### The Poisson's ratio, shear modulus and formation energy of crystals that contain nickel

Calculations with MACE-MPA-0 in MACE 0.3.16 give the Poisson's ratio, shear modulus and formation energy of 15 crystals that contain nickel, collected in the table.

```
crystal	structure	Poisson's ratio	shear modulus (GPa)	formation energy (eV/atom)
Ni3Au	Imm2	0.346	58	0.16
Co4Ni3Cu	P-4m2	0.281	104	0.04
FeCo2Ni	Cmmm	0.323	68	0.03
In2NiCuAg4	Pmm2	0.383	23	0.03
FeCoNi6	P4/mmm	0.289	106	-0.03
CoNiSn8	C222	0.334	23	-0.08
FeNi6Sn	P4/mmm	0.298	87	-0.13
MnNi3	Cu3Au type	0.278	100	-0.13
AlNiCu	Imma	0.334	52	-0.17
Ni2As	P-62m	0.445	18	-0.22
Co2NiRuSi4	R-3m	0.429	35	-0.40
CsNdNi4As4	C2/m	0.339	20	-0.45
NiIrSi2	Pmm2	0.328	69	-0.50
Hf4Ni7Ge6	Im-3m	0.280	80	-0.61
ZrHfCo2Ni2Si4	C222	0.280	90	-0.78
```

With 0.445, Ni2As shows the highest Poisson's ratio. MnNi3 shows the lowest, with 0.278. Crystals with a higher shear modulus tend to have a lower Poisson's ratio. Compared with CsNdNi4As4, Co2NiRuSi4 has a higher shear modulus, 35 GPa against 20 GPa, and nevertheless a higher Poisson's ratio, 0.429 against 0.339.